Results for point defects in crystals that contain silicon: substitution energy, distance to the site's neighbours and change in volume per atom

We calculated the substitution energy, distance to the site's neighbours and change in volume per atom of 14 point defects in crystals that contain silicon with PET-OMat-S, using UPET, and collect the values below.

| crystal | crystal structure | defect | substitution energy (eV) | mean distance to neighbours (Å) | change in volume (%) |
|---|---|---|---|---|---|
| Si3Ge3N8 | Pm | B-doped, cell of 28 atoms | 2.766 | 1.65 | −2.30 |
| Zn2SiO4 | I-42d | Ga-doped, cell of 28 atoms | 4.830 | 1.86 | 2.50 |
| Si5PbC6 | P3m1 | B-doped, cell of 36 atoms | 1.386 | 1.99 | 1.33 |
| MoSiC2 | P6_3mc | Al-doped, cell of 32 atoms | 0.342 | 2.00 | 1.09 |
| SiC | zinc blende | Te-doped, cell of 32 atoms | 5.591 | 2.10 | 2.33 |
| SiGe7 | P-43m | C-doped, cell of 64 atoms | 2.227 | 2.12 | −1.99 |
| TaSiC2 | P3m1 | In-doped, cell of 36 atoms | 1.406 | 2.24 | 0.61 |
| WSiC2 | P6_3mc | P-doped, cell of 32 atoms | −0.543 | 2.35 | 2.78 |
| Si5Ge2SnC4 | P3m1 | As-doped, cell of 36 atoms | 0.212 | 2.39 | 4.51 |
| TiCoNiSi6 | P3m1 | Ru-doped, cell of 36 atoms | 0.692 | 2.42 | 1.71 |
| CoPdSi | P-62m | Ge-doped, cell of 27 atoms | 0.882 | 2.43 | 0.91 |
| Ti2MoSi6 | C222 | W-doped, cell of 36 atoms | 0.426 | 2.67 | 0.04 |
| Zn2Cd2SiGeS8 | C2/m | Sb-doped, cell of 56 atoms | 0.178 | 2.69 | 1.29 |
| TiSi | Pnma | Zr-doped, cell of 32 atoms | −0.085 | 2.70 | 1.32 |

The substitution energy is highest for Te-doped SiC at 5.591 eV and lowest for P-doped WSiC2 at −0.543 eV. Crystals with a larger distance to the site's neighbours mostly have a lower substitution energy. An exception appears between W-doped Ti2MoSi6 (distance to the site's neighbours 2.67 Å, substitution energy 0.426 eV) and P-doped WSiC2 (distance to the site's neighbours 2.35 Å, substitution energy −0.543 eV). The distance to the site's neighbours is larger for W-doped Ti2MoSi6, but its substitution energy is higher. All defects are treated as neutral. Their energies refer to exchange of atoms with the pure elements.